For this report I calculated the mean nearest-neighbour distance, degree of spin polarisation near the Fermi level and lattice parameter c of 7 crystals of space group P6_3/mmc that contain silicon, using PBEsol in GPAW 26.7.0, and the results are gathered in the table below.

| crystal | mean nearest-neighbour distance (Å) | degree of spin polarisation (%) | c (Å) |
|---|---|---|---|
| VPtSi | 2.50 | 10 | 5.31 |
| Fe3Si | 2.46 | 0 | 4.08 |
| MnFeSi | 2.34 | 9 | 4.88 |
| MnCoSi | 2.33 | 23 | 4.93 |
| Fe2Si | 2.33 | 41 | 4.83 |
| MnSi | 2.27 | 15 | 4.55 |
| FeSi | 2.26 | 51 | 4.51 |

The degree of spin polarisation near the Fermi level ranges from 0 % for Fe3Si up to 51 % for FeSi. Broadly speaking, the degree of spin polarisation near the Fermi level falls as the mean nearest-neighbour distance rises, though there are some exceptions. One exception concerns Fe2Si and MnSi. The mean nearest-neighbour distance is larger for Fe2Si (2.33 Å) than for MnSi (2.27 Å), while the degree of spin polarisation near the Fermi level of Fe2Si, at 41 %, is higher than that of MnSi, at 15 %.